Computed cohesive energies for crystals of three elements

Below are 8 crystals of three elements with their cohesive energies. The values come from calculations with Hartree-Fock, run in VASP 6.6.1. All calculations start from structures relaxed with AFQMC. The mean atomic mass is not a calculated result. It follows from the formula.

| crystal | structure | cohesive energy (eV/atom) | mean atomic mass (u) |
|---|---|---|---|
| MgBeC | half-Heusler | 2.7 | 15.1 |
| CaSiO3 | cubic perovskite | 4.0 | 23.2 |
| CaGeO3 | cubic perovskite | 3.2 | 32.1 |
| KZnF3 | cubic perovskite | 2.8 | 32.3 |
| SrSiO3 | cubic perovskite | 3.9 | 32.7 |
| RbZnF3 | cubic perovskite | 2.7 | 41.6 |
| SrGeO3 | cubic perovskite | 3.2 | 41.6 |
| SiPbO3 | cubic perovskite | 2.8 | 56.7 |

Compare KZnF3 and SrSiO3. Their mean atomic mass is almost equal (32.3 u and 32.7 u), but their cohesive energy is not (2.8 eV/atom and 3.9 eV/atom). Sorting these crystals by mean atomic mass gives no clear order in cohesive energy. Crystals that contain oxygen, 5 of them, have a mean cohesive energy of 3.4 eV/atom. The remaining ones have a mean of 2.7 eV/atom.